Crystals of two elements and their calculated density of states near the Fermi level and Fermi velocity

For 7 crystals of two elements, the density of states near the Fermi level and Fermi velocity listed in the table are results of calculations carried out with VASP 6.6.1 at the optB88-vdW level. All crystals were first relaxed at the PBEsol level, and these structures were then used throughout. Only the mean atomic mass is independent of the calculations, being determined by the formula alone.

```
crystal  structure  DOS within 0.2 eV of the Fermi level (states/eV per atom)  mean atomic mass (u)  mean Fermi velocity (×10⁵ m/s)
ZrN      rock salt                                                       0.33                  52.6                          10.294
VCu2          Immm                                                       0.72                  59.3                           2.702
CoCu       WC type                                                       1.03                  61.2                           3.046
Cu3Ru        P-6m2                                                       0.75                  72.9                           4.602
WN        wurtzite                                                       0.67                  98.9                           3.997
In3Pd       I4/mmm                                                       0.40                 112.7                          10.070
VAu2          Immm                                                       1.08                 148.3                           2.237
```

In most of these crystals a higher density of states near the Fermi level is matched by a lower Fermi velocity, although this holds as a tendency rather than a rule. A counterexample is provided by CoCu, whose density of states near the Fermi level is higher than that of VCu2 (1.03 states/eV per atom against 0.72 states/eV per atom) while its Fermi velocity is higher (3.046 ×10⁵ m/s against 2.702 ×10⁵ m/s).